Each row gives minimum direct gap, surface energy and electron affinity for one of 14 films with (010) faces. The values come from PBE calculations in Quantum ESPRESSO.

| crystal | crystal structure | film | minimum direct gap (eV) | surface energy (J/m²) | electron affinity (eV) |
|---|---|---|---|---|---|
| Ge2SiN4(010) | P2_1/m | 7.6 Å | 0.9 | 2.1 | 4.962 |
| Al2GaAs2P(010) | Imm2 | 6.0 Å | 0.7 | 0.8 | 4.859 |
| TaGaO4(010) | Pmc2_1 | 5.0 Å | 3.4 | 0.3 | 4.497 |
| Ga6As5P(010) | Cm | 18.2 Å | 0.8 | 0.6 | 4.111 |
| Ga3SbAsP(010) | Cm | 4.1 Å | 1.6 | 0.4 | 3.760 |
| GaCuAsCl(010) | Cc | 7.9 Å | 1.2 | 0.2 | 3.739 |
| Cd3TeSeS(010) | Cm | 4.4 Å | 2.0 | 0.2 | 3.725 |
| HfTi2Si3C6(010) | Cm | 9.7 Å | 0.8 | 1.8 | 3.638 |
| BiSb3Te3Se3(010) | Cm | 4.2 Å | 1.6 | 0.1 | 3.470 |
| YNbO4(010) | Imm2 | 9.9 Å | 3.4 | 0.7 | 3.236 |
| Sc2GaN3(010) | Immm | 9.0 Å | 1.1 | 0.9 | 3.073 |
| Li2ZrO3(010) | C2/c | 9.1 Å | 3.2 | 2.2 | 2.392 |
| ZrHfO4(010) | Pmmn | 7.2 Å | 3.7 | 0.9 | 2.341 |
| La2LuYO6(010) | Cm | 3.8 Å | 2.9 | 0.8 | 1.659 |

The highest surface energy is found for Li2ZrO3(010), with 2.2 J/m². The lowest is found for BiSb3Te3Se3(010), with 0.1 J/m². No clear link between the surface energy and the electron affinity is seen here.